Band gap, electron affinity and ionisation energy across films that contain lead

Below are band gap, electron affinity and ionisation energy of 8 films that contain lead. The values come from TPSS calculations run in VASP 6.6.1. All structures were relaxed with PBEsol before these calculations.

```
crystal         crystal structure                     film  band gap (eV)  electron affinity (eV)  ionisation energy (eV)
Pb3SeS2(10-10)              P-3m1                    3.7 Å           0.86                    3.40                     4.3
Pb2SeS(11-20)                P3m1                    8.4 Å           0.89                    3.51                     4.4
PbTe(001)               rock salt                    9.7 Å           0.89                    3.57                     4.5
SnPbSeS(11-20)                R3m                    8.4 Å           1.01                    3.42                     4.4
PbS(001)                rock salt                   11.8 Å           1.28                    3.09                     4.4
CaPbTe2(11-20)               R-3m                    9.0 Å           1.54                    3.13                     4.7
BaSn2PbS4(010)                  –  12 Å, Pb at the surface           1.88                    3.01                     4.9
BaSnPbO4(001)                   –  13 Å, Pb at the surface           2.43                    2.67                     5.1
```

In most pairs of crystals, the one with the higher ionisation energy also has the larger band gap. An exception: PbTe(001) has a higher ionisation energy than PbS(001) (4.5 eV, 4.4 eV), while its band gap of 0.89 eV is smaller than the 1.28 eV of PbS(001).

Band gap is largest for BaSnPbO4(001), at 2.43 eV, and smallest for Pb3SeS2(10-10), at 0.86 eV. Mean band gap: 0.92 eV for the 3 crystals that contain selenium, 1.60 eV for the rest.